Overview of crystals that contain nitrogen with calculated Debye temperature, shear modulus, density and longitudinal speed of sound

The values in this table come from PET-OMAD-S calculations in UPET 0.3.1 and cover the Debye temperature, shear modulus, density and longitudinal speed of sound of 7 crystals that contain nitrogen.

```
crystal     structure  elastic Debye temperature (K)  shear modulus (GPa)  density (g/cm³)  longitudinal speed of sound (km/s)
Al2GaSb2N        Imm2                            324                   36            4.938                                 4.9
Zr3Si3N8         P31c                            426                   38            4.141                                 7.0
AlGa7As6N2         R3                            358                   46            5.743                                 4.9
Al4GaIn2N7       Imm2                            598                   85            5.035                                 7.5
Y3Al3In2N8         Cm                            564                   92            6.120                                 6.8
Zr5SiN8         F-43m                            611                  103            5.649                                 8.0
AlB2N3         Cmc2_1                           1295                  201            3.497                                12.6
```

Where the Debye temperature is higher, the shear modulus is mostly higher too. Counter to this tendency, the shear modulus of Zr3Si3N8 (38 GPa) is lower than that of AlGa7As6N2 (46 GPa), even though the Debye temperature of Zr3Si3N8 is higher (426 K vs 358 K). The highest shear modulus belongs to AlB2N3 (201 GPa), the lowest to Al2GaSb2N (36 GPa). Averaged over the 3 crystals that contain gallium, the shear modulus is 56 GPa, compared with 108 GPa for the rest.